**Calculated minimum direct gap and density of crystals of space group Fd-3m**

The table below lists the minimum direct gap and density of 9 crystals of space group Fd-3m, as they were calculated with LDA in VASP.

```
crystal,minimum direct gap (eV),density (g/cm³)
NaAu3S2,0.163,9.7
HfS2,0.229,6.3
Hf3N4,0.865,11.0
NaAg3S2,1.021,6.3
K3NaS2,1.669,2.0
Y2Pt2O7,1.870,8.8
NaLi3S2,3.191,1.9
TiO2,3.304,1.9
SiO2,5.304,2.0
```

In most cases, a crystal with a larger minimum direct gap than another had a lower density. One exception was SiO2: its minimum direct gap was larger than that of NaLi3S2 (5.304 eV against 3.191 eV), yet its density, 2.0 g/cm³, was higher than the 1.9 g/cm³ of NaLi3S2.